Table of minimum direct gap and lattice parameter a: crystals of space group R3 that contain oxygen

For 12 crystals of space group R3 that contain oxygen I calculated the minimum direct gap and lattice parameter a with PBE, using SIESTA 5.4.2. The results are in the table. Whether every crystal here can actually be made is not something these calculations show. Some are only known on paper.

\begin{tabular}{lrr}
\hline
crystal & minimum direct gap (eV) & a (Å) \\
\hline
LuScAl2O6 & 4.8 & 5.20 \\
LaScAl2O6 & 4.4 & 5.29 \\
LuSc2AlO6 & 4.4 & 5.32 \\
YSc2AlO6 & 4.4 & 5.35 \\
YScAlInO6 & 3.8 & 5.41 \\
NaLiTa2O6 & 3.3 & 5.41 \\
ScAl2InO6 & 3.2 & 5.17 \\
ScAl2BiO6 & 3.0 & 5.29 \\
LiTa2AgO6 & 2.4 & 5.43 \\
TiCd2SnO6 & 2.1 & 5.47 \\
TaNbAg2O6 & 2.0 & 5.59 \\
NaLiBi2O6 & 0.5 & 5.66 \\
\hline
\end{tabular}

On the whole, the lattice parameter a is smaller where the minimum direct gap is larger. An exception is LuSc2AlO6: its minimum direct gap is larger than that of ScAl2InO6 (4.4 eV against 3.2 eV), yet its lattice parameter a is larger (5.32 Å against 5.17 Å).

I get the largest lattice parameter a for NaLiBi2O6, at 5.66 Å, and the smallest lattice parameter a for ScAl2InO6, at 5.17 Å. Mean lattice parameter a: 5.29 Å for the 7 crystals that contain scandium, 5.51 Å for the others.